Calculations with PET-OMAD-S in UPET supplied the defect formation energy and maximum shift of a host atom for the 11 point defects in crystals that contain zirconium listed here.

| crystal | crystal structure | defect | defect formation energy (eV) | max. shift of a host atom (Å) |
|---|---|---|---|---|
| ZrHfC2 | R-3m | Zr-on-Hf antisite, cell of 28 atoms | 0.16 | 0.01 |
| ZrH2 | I4/mmm | B interstitial, cell of 25 atoms | 1.12 | 0.08 |
| SrZrAs2 | R-3m | Zr-on-Sr antisite, cell of 28 atoms | 0.72 | 0.18 |
| ZrHf2SeS5 | – | Hf-on-Zr antisite, sheet, cell of 36 atoms | -0.04 | 0.02 |
| ZrRuAs | P-62m | Ru-on-Zr antisite, cell of 27 atoms | 2.86 | 0.23 |
| ZrN | NiAs type | H interstitial, +0.8% biaxial strain in the (0001) plane, cell of 37 atoms | 0.47 | 0.03 |
| ZrHf | WC type | Zr-on-Hf antisite, +3% biaxial strain in the (0001) plane, cell of 36 atoms | -0.05 | 0.01 |
| SrCaZr2Al8 | R3m | Al interstitial, cell of 37 atoms | 3.16 | 0.96 |
| ZrTa2C3 | Pmmm | C vacancy (site 1 of 4), cell of 23 atoms | 1.01 | 0.14 |
| ZrPtSi | Pnma | Zr interstitial, cell of 25 atoms | 7.70 | 0.90 |
| ZrHfTiN3 | Imm2 | Ti-on-Zr antisite, cell of 30 atoms | 0.10 | 0.06 |

The defect formation energy ranges from -0.05 eV for the Zr-on-Hf antisite in ZrHf to 7.70 eV for the Zr interstitial in ZrPtSi. Read row by row, the table suggests that the maximum shift of a host atom mostly follows the defect formation energy upward. The trend fails for the B interstitial in ZrH2 against the Zr-on-Sr antisite in SrZrAs2: the B interstitial in ZrH2 leads in defect formation energy (1.12 eV against 0.72 eV), but its maximum shift of a host atom is smaller (0.08 Å against 0.18 Å). Separating out the 4 crystals that contain hafnium gives an average defect formation energy of 0.04 eV for this group and 2.43 eV for all others. The defect energies apply to neutral defects, with atoms exchanged with the pure elements.